Using GPAW at the PBEsol level, the minimum direct gap, formation energy and maximum zone-centre phonon frequency without LO shift were computed for 15 crystals of space group F-43m, and the table below reports them. No calculation is needed for the mean atomic mass, since it follows from the formula alone.

| crystal | mean atomic mass (u) | minimum direct gap (eV) | formation energy (eV/atom) | max. phonon at Γ, no LO shift (cm⁻¹) |
|---|---|---|---|---|
| CaSO4 | 22.7 | 5.2 | -2.1605 | 1104 |
| NaTlGeF6 | 46.0 | 5.1 | -2.4551 | 609 |
| ZrSiO4 | 30.6 | 5.0 | -3.0024 | 1042 |
| HfSiO4 | 45.1 | 4.9 | -2.9837 | 1071 |
| TiGeO4 | 30.7 | 4.4 | -2.2894 | 1034 |
| TiSiO4 | 23.3 | 4.3 | -2.8731 | 1070 |
| MgAl4PbO8 | 33.4 | 2.8 | -2.5809 | 795 |
| CsKPdF6 | 43.6 | 2.3 | -2.1050 | 577 |
| CsKNiF6 | 38.3 | 1.8 | -2.2106 | 634 |
| CsRbZrI6 | 119.0 | 1.6 | -1.4611 | 181 |
| CsRbTlBiCl6 | 84.4 | 1.6 | -1.4456 | 266 |
| CaMgFeH6 | 14.0 | 1.5 | -0.4795 | 1812 |
| Si7PbC8 | 31.2 | 1.5 | 0.0603 | 810 |
| CsNaGeH6 | 26.1 | 1.1 | 0.0155 | 1690 |
| BaMgCdTeO6 | 49.8 | 0.2 | -1.8233 | 774 |

Comparing the columns shows that a smaller minimum direct gap mostly accompanies a higher formation energy, even if the pattern has exceptions. A counterexample appears with CaSO4 and TiSiO4: with -2.1605 eV/atom against -2.8731 eV/atom, CaSO4 has the higher formation energy, and still its minimum direct gap is larger, at 5.2 eV compared with 4.3 eV. With one element stepping down its group through TiSiO4 4.3 eV, ZrSiO4 5.0 eV, HfSiO4 4.9 eV, the minimum direct gap follows no single direction. Averaged over the 5 crystals that contain caesium, the minimum direct gap is 1.7 eV. For the rest of the table the mean is 3.5 eV.